# Computed band gaps of crystals of space group P2_1/m

The band gaps of 11 crystals of space group P2_1/m were calculated with HSEsol in VASP and are gathered in the table that follows. Structural relaxation was done separately, with PBEsol, prior to the calculations reported here. The column of mean atomic masses is derived from the formulas and is independent of the calculations.

| crystal | mean atomic mass (u) | band gap (eV) |
|---|---|---|
| Sb2TeSeS | 96.43 | 0.22 |
| In6S7 | 70.26 | 0.60 |
| RbHfAgTe3 | 125.77 | 0.72 |
| In2TeS | 97.32 | 0.78 |
| ScTlSeS | 90.09 | 1.00 |
| Ge2SnN4 | 45.71 | 2.54 |
| PbSeO3 | 66.83 | 3.95 |
| SrSeO3 | 42.92 | 4.99 |
| ZrTiO4 | 33.85 | 5.04 |
| HfTiO4 | 48.39 | 5.10 |
| BaSeO3 | 52.86 | 5.12 |

The band gap ranges from 0.22 eV for Sb2TeSeS to 5.12 eV for BaSeO3. There is a broad tendency for the band gap to move opposite to the mean atomic mass, so that a higher mean atomic mass mostly comes with a smaller band gap. Compare BaSeO3 with SrSeO3. The former has the higher mean atomic mass, 52.86 u against 42.92 u, but its band gap is larger, 5.12 eV against 4.99 eV. RbHfAgTe3 is also an exception when set beside Sb2TeSeS, because its mean atomic mass of 125.77 u is higher than the 96.43 u of Sb2TeSeS while its band gap of 0.72 eV is larger than the 0.22 eV of Sb2TeSeS. Taking only the 5 crystals that contain oxygen, the band gap averages 4.84 eV, whereas the others average 0.98 eV.